## Results for crystals that contain silicon: mean nearest-neighbour distance, minimum optical phonon frequency and maximum zone-centre phonon frequency without LO shift

Calculations with SevenNet-l3i5 in SevenNet 0.13.0 gave the mean nearest-neighbour distance, minimum optical phonon frequency and maximum zone-centre phonon frequency without LO shift shown below for 15 crystals that contain silicon.

| crystal | structure | mean nearest-neighbour distance (Å) | min. optical phonon at Γ (cm⁻¹) | max. phonon at Γ, no LO shift (cm⁻¹) |
|---|---|---|---|---|
| YInSi2O7 | C2 | 1.75 | 103 | 1045.14 |
| Sr2Si2GeO8 | P4bm | 1.79 | -57 | 1030.37 |
| Cu4SiSnO8 | F-43m | 1.90 | -89 | 701.21 |
| ZrSi3N4 | R-3m | 1.97 | -229 | 700.11 |
| ZrSiC2 | P3m1 | 2.00 | 17 | 808.13 |
| SiPb6O8 | P6_3mc | 2.03 | -27 | 809.92 |
| ZrSi2Ge2C | Imm2 | 2.07 | 77 | 800.43 |
| Si5Ge3 | Amm2 | 2.40 | 92 | 436.63 |
| CrSiPb | C2 | 2.48 | 34 | 424.75 |
| Sc2MnFeSi2 | P-4m2 | 2.51 | 110 | 356.78 |
| Sr3Si2P4 | C2/c | 2.52 | 59 | 432.46 |
| Ti4PtSi3 | Pm | 2.53 | 93 | 382.11 |
| ZrTaSi4 | Amm2 | 2.57 | 103 | 385.27 |
| TiSi2 | Immm | 2.64 | 219 | 339.89 |
| Ta6AlSi | Pm-3 | 2.65 | 79 | 297.29 |

Sorting by maximum zone-centre phonon frequency without LO shift shows a tendency: a higher maximum zone-centre phonon frequency without LO shift is usually paired with a smaller mean nearest-neighbour distance. The tendency does not hold for SiPb6O8 and Cu4SiSnO8. Although SiPb6O8 has the higher maximum zone-centre phonon frequency without LO shift, 809.92 cm⁻¹ against 701.21 cm⁻¹, its mean nearest-neighbour distance of 2.03 Å is larger than the 1.90 Å of Cu4SiSnO8. Ta6AlSi has the largest mean nearest-neighbour distance in the table, 2.65 Å, and YInSi2O7 the smallest, 1.75 Å.

Negative entries in the phonon frequency table represent imaginary frequencies. Where these occur, the structure is dynamically unstable as given.